Computed volume per atom, formation energy and density of selected crystals of three elements

This table reports calculated volume per atom, formation energy and density for 21 crystals of three elements. The calculations used PBE+D3(BJ) in CP2K.

| crystal | structure | volume per atom (Å³) | formation energy (eV/atom) | density (g/cm³) |
|---|---|---|---|---|
| K5CuSb2 | R-3m | 34.895 | -0.35 | 2.989 |
| MgSiN2 | I-42d | 10.638 | -1.26 | 3.138 |
| Cs5RbCl6 | P-3m1 | 41.592 | -2.16 | 3.203 |
| Si4GeC3 | P-4m2 | 12.234 | 0.07 | 3.749 |
| Al2SbAs | P-4m2 | 25.829 | -0.24 | 4.028 |
| Si7GeSn4 | Cm | 24.854 | 0.14 | 4.143 |
| Rb2Sn2O3 | R-3m | 23.742 | -1.42 | 4.560 |
| LiBiBr4 | C2/m | 29.622 | -1.23 | 5.003 |
| SiGe3Sn2 | Cm | 26.441 | 0.08 | 5.060 |
| MgZnO2 | R-3m | 9.744 | -2.07 | 5.184 |
| SnSeS | P3m1 | 24.056 | -0.41 | 5.286 |
| NaBiS2 | P4/mmm | 22.760 | -0.81 | 5.401 |
| In6SbAs5 | P3m1 | 29.845 | -0.13 | 5.495 |
| In2PN | Pmn2_1 | 20.311 | 0.02 | 5.613 |
| GeSnSe4 | P2/m | 23.918 | -0.23 | 5.869 |
| InBiS3 | Cm | 23.635 | -0.46 | 5.901 |
| AlInBi2 | P3m1 | 35.229 | 0.13 | 6.596 |
| InTlTe5 | I-4 | 34.387 | -0.19 | 6.603 |
| LiHgP | half-Heusler | 18.640 | -0.33 | 7.082 |
| Ag2HN | R3m | 13.149 | 0.66 | 7.285 |
| GePb4C3 | P-4m2 | 22.183 | 1.31 | 8.772 |

The table reveals no consistent connection between density and volume per atom. The relation used throughout is that density equals the mean atomic mass over the volume per atom, where u and Å³ are converted to g/cm³ by the factor 1.6605. The volume per atom of Cs5RbCl6, 41.592 Å³, is the largest volume per atom in the set. At the other end lies MgZnO2, with 9.744 Å³.